Selenium vacancies in crystals that contain selenium: defect formation energy and gap between filled and empty levels

The following table gives the defect formation energy and gap between filled and empty levels for 12 selenium vacancies in crystals that contain selenium. The values are results of LDA calculations run in GPAW 26.7.0.

```
crystal,crystal structure,defect,defect formation energy (eV),gap between filled and empty levels (eV)
NbSe2,–,"Se vacancy, sheet, cell of 35 atoms",1.947,0.000
Pb4Te3Se,R-3m,"Se vacancy, cell of 31 atoms",2.322,0.000
Se,P3_121,"Se vacancy, cell of 26 atoms",1.248,0.000
Sb4Te3Se3,Cm,"Se vacancy (site 3 of 3), cell of 29 atoms",1.906,0.000
HfSeS,–,"Se vacancy, sheet, cell of 35 atoms",2.842,0.000
ScBiTeSeS,–,"Se vacancy (next to 2 Bi and 1 Sc), sheet, cell of 19 atoms",1.853,0.115
Hg2SeS,P-4m2,"Se vacancy, cell of 31 atoms",2.116,0.470
K2Se,antifluorite,"Se vacancy, cell of 23 atoms",3.934,0.587
Al2SeS,P-6m2,"Se vacancy, cell of 31 atoms",2.952,0.761
LiAlSe2,R-3m,"Se vacancy, cell of 27 atoms",3.439,1.103
ZnGa2Se2S2,Cmm2,"Se vacancy, cell of 27 atoms",2.430,1.176
Mg4Se3S,R3m,"Se vacancy (site 2 of 3), cell of 31 atoms",3.974,1.420
```

The crystals the Se vacancy in Mg4Se3S and the Se vacancy in Se mark the two ends of the range in defect formation energy, with 3.974 eV and 1.248 eV, respectively. In general, the defect formation energy is higher where the gap between filled and empty levels is larger. The trend does not hold for all pairs. The gap between filled and empty levels of the Se vacancy in ScBiTeSeS is larger than that of the Se vacancy in Pb4Te3Se (0.115 eV against 0.000 eV), but its defect formation energy is lower (1.853 eV against 2.322 eV).